This table gives calculated volume per atom, maximum zone-centre phonon frequency without LO shift, minimum optical phonon frequency and shear modulus for 16 crystals of space group Pmm2. The calculations used PET-MAD-S 1.6 and were run in UPET.

| crystal | volume per atom (Å³) | max. phonon at Γ, no LO shift (cm⁻¹) | min. optical phonon at Γ (cm⁻¹) | shear modulus (GPa) |
|---|---|---|---|---|
| HfTi2MoN4 | 10.050 | 699.75 | 168 | 190.0 |
| WMoSiN | 12.764 | 556.24 | 159 | 118.4 |
| TaRuP2 | 14.585 | 382.43 | 106 | 92.8 |
| InAuPdPt | 16.912 | 166.24 | 75 | 45.6 |
| AlGaSbAs | 25.919 | 345.71 | 75 | 33.6 |
| AlGaBiN | 19.376 | 742.76 | 72 | 28.1 |
| Al2Ga4AsP5 | 20.732 | 460.42 | 63 | 47.1 |
| ZnAg6Sn | 17.692 | 161.56 | 63 | 23.0 |
| Zn4TeSe2S | 23.231 | 297.15 | 60 | 29.4 |
| In2Ag3Au3 | 18.920 | 172.88 | 44 | 16.6 |
| KYPt2As2 | 21.946 | 242.84 | 43 | 19.6 |
| GaIn3BiP3 | 26.724 | 329.23 | 42 | 29.0 |
| GeSn2Pb | 33.882 | 207.20 | 34 | 17.8 |
| Zn3Pt3Sn2 | 17.122 | 244.53 | 33 | 25.7 |
| CuAg5Sb2 | 18.711 | 145.24 | 33 | 16.4 |
| Hg4TeSe3 | 31.166 | 164.68 | 20 | 12.1 |

On the whole, the maximum zone-centre phonon frequency without LO shift and the shear modulus rise together, though not in every case. AlGaBiN and TaRuP2 run the other way. The maximum zone-centre phonon frequency without LO shift of AlGaBiN, at 742.76 cm⁻¹, is higher than the 382.43 cm⁻¹ of TaRuP2, yet the shear modulus of AlGaBiN is lower, at 28.1 GPa against 92.8 GPa. Here is a further case. InAuPdPt has a maximum zone-centre phonon frequency without LO shift of 166.24 cm⁻¹ and a shear modulus of 45.6 GPa. Zn3Pt3Sn2 has a higher maximum zone-centre phonon frequency without LO shift of 244.53 cm⁻¹, yet its shear modulus is lower, at 25.7 GPa. AlGaBiN has the highest maximum zone-centre phonon frequency without LO shift in the table, at 742.76 cm⁻¹. CuAg5Sb2 has the lowest maximum zone-centre phonon frequency without LO shift, at 145.24 cm⁻¹.